## Computed lattice parameter a and density of crystals of space group P-6m2 that contain nitrogen

This table gives computed lattice parameter a and density for 13 crystals of space group P-6m2 that contain nitrogen. The calculations used LDA as implemented in SIESTA. The mean atomic mass column requires no calculation. The formula alone determines it.

```
crystal,a (Å),mean atomic mass (u),density (g/cm³)
BeSiN2,2.9026,16,2.93
TiBeN2,3.1104,21,3.30
InB3N4,2.9359,25,3.66
BeGeN2,3.0374,27,4.43
Zr2VN3,2.9647,46,7.14
Nb2VN3,2.8621,46,7.85
Nb3CN2,2.9545,53,8.22
GaInN2,3.5486,53,6.80
Zr3MoN4,3.0653,53,7.95
TaVCN,3.5437,64,9.47
TaNb2N3,2.9160,68,10.79
ZrHfN2,3.1210,74,10.88
WMoN2,2.8246,77,13.04
```

The table gives no clear link between the mean atomic mass and the lattice parameter a. At 3.5486 Å, GaInN2 shows the largest lattice parameter a of the set. WMoN2 shows the smallest, with 2.8246 Å.